The table holds calculated density of states near the Fermi level and work function for 14 films with (001) faces. The method was vdW-DF-C09, and the program was SIESTA. Before these calculations, the structures had been relaxed with PBEsol.

```
crystal        crystal structure                     film  DOS within 0.2 eV of the Fermi level (states/eV per atom)  work function (eV)
MgHg2(001)                     –  14 Å, Hg at the surface                                                       0.37                 3.4
FeNi(001)                   C2/m                    8.5 Å                                                       0.90                 3.9
Fe(001)                      fcc                    3.4 Å                                                       0.86                 4.7
Pt2SiGe(001)                   –  11 Å, Si at the surface                                                       0.38                 4.7
PdSb2(001)                  Pa-3                    9.7 Å                                                       0.43                 4.3
Mg2Hg3Pb(001)                  –  14 Å, Pb at the surface                                                       0.32                 3.6
HfGa2(001)              I4_1/amd                   18.9 Å                                                       0.30                 3.9
RuO2(001)                 rutile                    4.6 Å                                                       0.67                 4.4
Ir(001)                      fcc                    3.8 Å                                                       1.84                 5.3
NbB(001)                    Cmcm                    9.5 Å                                                       0.30                 3.4
MnB(001)                    Pnma                    6.1 Å                                                       0.79                 4.8
NbS2(001)                 rutile                    4.9 Å                                                       0.47                 4.7
MnO(001)               rock salt                    8.7 Å                                                       0.38                 3.1
Ti2FeS4(001)                C2/m                   15.2 Å                                                       0.49                 5.0
```

The work function and the density of states near the Fermi level mostly rise together. A crystal with a larger work function usually has a higher density of states near the Fermi level. The trend has exceptions. One is Pt2SiGe(001). Its work function is 4.7 eV, above the 3.9 eV of FeNi(001). But its density of states near the Fermi level, 0.38 states/eV per atom, is lower than the 0.90 states/eV per atom of FeNi(001).